This section reports the minimum direct gap and formation energy of 9 crystals of space group Cm. The values were computed at the PBE level using Quantum ESPRESSO 7.5.

```json
[
  {"crystal": "La3LuO6", "minimum direct gap (eV)": 3.941, "formation energy (eV/atom)": -3.41},
  {"crystal": "NaLi3Ta2Nb2O12", "minimum direct gap (eV)": 3.577, "formation energy (eV/atom)": -2.50},
  {"crystal": "KZrTiBiO6", "minimum direct gap (eV)": 3.178, "formation energy (eV/atom)": -2.48},
  {"crystal": "Mg3Zn3Se5S", "minimum direct gap (eV)": 1.613, "formation energy (eV/atom)": -0.97},
  {"crystal": "HfSi4C5", "minimum direct gap (eV)": 1.490, "formation energy (eV/atom)": -0.15},
  {"crystal": "Cd3HgS4", "minimum direct gap (eV)": 0.584, "formation energy (eV/atom)": -0.51},
  {"crystal": "Al3Ga2Sb2As3", "minimum direct gap (eV)": 0.461, "formation energy (eV/atom)": -0.30},
  {"crystal": "Ga4In4As3P5", "minimum direct gap (eV)": 0.275, "formation energy (eV/atom)": -0.29},
  {"crystal": "BiSb3Te4Se2", "minimum direct gap (eV)": 0.271, "formation energy (eV/atom)": -0.19}
]
```

The minimum direct gap ranges from 0.271 eV for BiSb3Te4Se2 to 3.941 eV for La3LuO6. A larger minimum direct gap usually goes together with a lower formation energy in this table. The tendency does not hold for HfSi4C5 and Al3Ga2Sb2As3: HfSi4C5 has the larger minimum direct gap, 1.490 eV against 0.461 eV, but a higher formation energy, −0.15 eV/atom against −0.30 eV/atom. Among the 3 entries that contain oxygen, the mean minimum direct gap is 3.565 eV. Among the other entries, it is 0.782 eV.

These calculations say nothing about whether every crystal listed can be made. Some of the crystals exist only on paper.